**Results for films that contain oxygen: surface energy, electron affinity and band gap**

The table lists surface energy, electron affinity and band gap for 8 films that contain oxygen, calculated with r2SCAN in the unnamed code.

```
crystal           crystal structure    film  surface energy (J/m²)  electron affinity (eV)  band gap (eV)
AmRbO2F2(11-20)                R-3m   8.5 Å                  0.381                   3.239          0.673
ThZrTiO6(010)                    Cm   7.8 Å                  1.041                   2.691          3.698
Mg2ZnCdO4(11-20)               P3m1   6.7 Å                  1.153                   3.747          2.037
RbReO4(001)                  I4_1/a   6.5 Å                  0.178                   2.934          4.795
GaHO2(010)                     Pnma   5.9 Å                  1.197                   4.028          3.605
SnO2(101)                    rutile   8.0 Å                  1.753                   6.176          1.275
Li3AlGa2O6(010)                  Cm   4.6 Å                  0.998                   3.559          2.885
SrSnO3(001)                    Pnma  11.4 Å                  1.412                   4.318          1.918
```

The highest surface energy in the table belongs to SnO2(101) (1.753 J/m²), the lowest to RbReO4(001) (0.178 J/m²). As a rule, though not without exceptions, the surface energy is higher for crystals whose electron affinity is larger. The comparison of AmRbO2F2(11-20) with ThZrTiO6(010) runs against the tendency: the electron affinity of AmRbO2F2(11-20) is larger (3.239 eV against 2.691 eV), whereas its surface energy is lower (0.381 J/m² against 1.041 J/m²).